For 20 silver-doped crystals I calculated the distance to the site's neighbours, gap between filled and empty levels and change in volume per atom with HSE06, using the unnamed code. The results are in the table.

| crystal | crystal structure | defect | mean distance to neighbours (Å) | gap between filled and empty levels (eV) | change in volume (%) |
|---|---|---|---|---|---|
| TiO2 | I4_1/amd | Ag-doped, cell of 30 atoms | 2.028 | 1.645 | 1.876 |
| CuBC4N4 | P-43m | Ag-doped, cell of 40 atoms | 2.251 | 4.779 | 4.469 |
| MgWO4 | P2/c | Ag-doped, cell of 24 atoms | 2.223 | 1.405 | 3.721 |
| Mg2PN3 | Cmc2_1 | Ag-doped, cell of 48 atoms | 2.247 | 0.959 | 0.890 |
| LiTaO3 | R3c | Ag-doped, cell of 70 atoms | 1.990 | 2.479 | -0.426 |
| ScVO4 | I4_1/a | Ag-doped, cell of 24 atoms | 1.944 | 2.170 | 0.670 |
| BiFeO3 | R3c | Ag-doped, cell of 40 atoms | 2.149 | 1.858 | 1.533 |
| Cu2ZnSnSe4 | I-4 | Ag-doped, cell of 32 atoms | 2.588 | 0.000 | -1.041 |
| CdCu2GeS4 | Pmn2_1 | Ag-doped, cell of 32 atoms | 2.543 | 0.000 | -0.613 |
| Si3N4 | P31c | Ag-doped, cell of 56 atoms | 2.035 | 1.305 | 1.554 |
| BaSi2 | Pnma | Ag-doped, cell of 24 atoms | 2.688 | 0.000 | -0.094 |
| Cu2HgSiTe4 | I-42m | Ag-doped, cell of 40 atoms | 2.788 | 0.000 | -0.654 |
| ZnWO4 | P2/c | Ag-doped, cell of 24 atoms | 2.239 | 1.552 | 4.487 |
| SrGa2Te4 | Cccm | Ag-doped, cell of 28 atoms | 3.650 | 0.000 | -1.710 |
| ZrO2 | Pca2_1 | Ag-doped, cell of 24 atoms | 2.304 | 2.267 | 0.386 |
| Zn3P2 | P4_2/nmc | Ag-doped, cell of 40 atoms | 2.503 | 0.000 | 0.252 |
| In2Si2O7 | C2/m | Ag-doped, cell of 33 atoms | 2.179 | 1.869 | -0.093 |
| ZnTe | wurtzite | Ag-doped, cell of 36 atoms | 2.752 | 0.000 | 0.390 |
| BaCu2O2 | I4_1/amd | Ag-doped, cell of 30 atoms | 2.076 | 2.666 | 1.120 |
| MnNiHO3 | Cmc2_1 | Ag-doped, cell of 24 atoms | 2.116 | 2.042 | 2.167 |

For Ag-doped CuBC4N4 I get a distance to the site's neighbours of 2.251 Å and for Ag-doped MgWO4 one of 2.223 Å, so nearly the same. Their gaps between filled and empty levels, 4.779 eV and 1.405 eV, are clearly apart. Sorting by distance to the site's neighbours roughly reverses the order by gap between filled and empty levels, since larger distances to the site's neighbours tend to come with smaller gaps between filled and empty levels. One pair that does not fit is Ag-doped CuBC4N4 (distance to the site's neighbours 2.251 Å, gap between filled and empty levels 4.779 eV) and Ag-doped TiO2 (distance to the site's neighbours 2.028 Å, gap between filled and empty levels 1.645 eV). The distance to the site's neighbours of Ag-doped CuBC4N4 is larger, and still its gap between filled and empty levels is larger. I split the table: the 3 crystals that contain tellurium average 0.000 eV in gap between filled and empty levels, the remaining ones 1.588 eV.